For 10 crystals of two elements, the densities were calculated with PBEsol+SOC using the unnamed code and are given below. Mean atomic masses follow from the composition and are not outputs of the calculations.

```
crystal  structure  mean atomic mass (u)  density (g/cm³)
CaF2      fluorite                  26.0             3.26
LiBr     rock salt                  43.4             3.64
ZnS       wurtzite                  48.7             4.21
SrO      rock salt                  51.8             5.12
CdSe      wurtzite                  95.7             5.65
ZnO       wurtzite                  40.7             5.74
SnTe     rock salt                 123.2             6.58
Bi2Se3        R-3m                 131.0             7.66
TaN        WC type                  97.5            15.02
NiPt        P4/mmm                 126.9            16.45
```

A higher mean atomic mass mostly goes with a higher density. ZnS departs from this trend: its mean atomic mass of 48.7 u exceeds the 40.7 u of ZnO, yet its density of 4.21 g/cm³ is lower than the 5.74 g/cm³ of ZnO. Heavier atoms would raise the density of ZnS, but they occupy 19.22 Å³ each, compared with 11.78 Å³ in ZnO. The larger volume per atom makes ZnS the less dense of the two. A nearly equal mean atomic mass does not imply a similar density: CdSe and TaN show 95.7 u and 97.5 u, but 5.65 g/cm³ and 15.02 g/cm³.